Calculated formation energy, volume per atom and minimum direct gap for 9 crystals that contain nitrogen are given in the table. The calculations used revPBE as implemented in SIESTA. The mean atomic mass requires no calculation beyond the formula itself.

| crystal | structure | mean atomic mass (u) | formation energy (eV/atom) | volume per atom (Å³) | minimum direct gap (eV) |
|---|---|---|---|---|---|
| Si3N4 | I-43d | 20.0 | -0.9235 | 9.9 | 4.12 |
| ScGaN2 | R-3m | 35.7 | -0.9738 | 10.9 | 2.57 |
| Sc3InN4 | R-3m | 38.2 | -1.4050 | 12.1 | 1.72 |
| InBN2 | P3m1 | 38.4 | 0.1817 | 11.0 | 0.78 |
| Ge3N4 | P6_3/m | 39.1 | 0.0891 | 13.2 | 1.49 |
| YScN2 | P3m1 | 40.5 | -1.7713 | 15.9 | 2.19 |
| YGaN2 | R-3m | 46.7 | -0.8152 | 12.5 | 1.55 |
| YScInN3 | I4mm | 48.5 | -1.1220 | 13.5 | 0.73 |
| Hf2SN2 | Immm | 83.4 | -1.7366 | 17.0 | 2.08 |

At the upper end of the volume per atom values is Hf2SN2 with 17.0 Å³. At the lower end is Si3N4 with 9.9 Å³. There is a general tendency for the mean atomic mass to be higher in crystals whose volume per atom is larger, with some departures. Compare Sc3InN4 with InBN2. The volume per atom is 12.1 Å³ for Sc3InN4 and 11.0 Å³ for InBN2, so it is larger for Sc3InN4, yet the mean atomic mass of Sc3InN4, 38.2 u, is lower than the 38.4 u of InBN2.